## Calculated Poisson's ratio, Young's modulus and longitudinal speed of sound for crystals that contain silicon

Each row is one of 16 crystals that contain silicon, with its calculated Poisson's ratio, Young's modulus and longitudinal speed of sound. The method was SevenNet-0, and the program was SevenNet.

```
crystal              Poisson's ratio  Young's modulus (GPa)  longitudinal speed of sound (km/s)
Si3SnO8 (C2)                 -0.1141                     43                                 4.0
ZrHfSi4 (C2/m)                0.3193                    159                                 6.0
CoSiGe (P4/nmm)               0.4249                     60                                 5.0
SiO2 (C2/m)                   0.2548                    327                                10.1
SiGeSn2O8 (P2)                0.2953                    252                                 7.4
Si7Ge (P-4m2)                 0.2839                    115                                 7.4
Co3W3Si2Ge (P-6)              0.3937                    160                                 5.2
LaAuSi (I4_1md)               0.3920                     58                                 3.7
NiPt3Si4 (P2_1/m)             0.4062                     90                                 4.4
TaSi5Ge3C3 (Cm)               0.3552                     95                                 5.5
ZrHf2Si3O12 (P1)              0.2810                     63                                 4.4
BaAuSi2Ge (I4mm)              0.4012                     36                                 3.3
Si6GeSnC6 (R3m)               0.3118                    174                                 7.7
HfWSi2 (Pmc2_1)               0.3803                    137                                 4.8
TiRu2MoSi2 (Pmc2_1)           0.4246                     89                                 5.6
Lu2SiGeO7 (Pm)                0.2686                    146                                 5.3
```

Where the Young's modulus is higher, the longitudinal speed of sound is mostly higher too. Compare Co3W3Si2Ge with Si7Ge. The Young's modulus is 160 GPa for Co3W3Si2Ge and 115 GPa for Si7Ge. The longitudinal speed of sound is 5.2 km/s and 7.4 km/s. So Co3W3Si2Ge has the higher Young's modulus and yet the lower longitudinal speed of sound. The longitudinal speed of sound of SiO2 is the highest here, at 10.1 km/s. That of BaAuSi2Ge is the lowest, at 3.3 km/s.

A calculation like this says nothing about synthesis. Some of these crystals exist only on paper.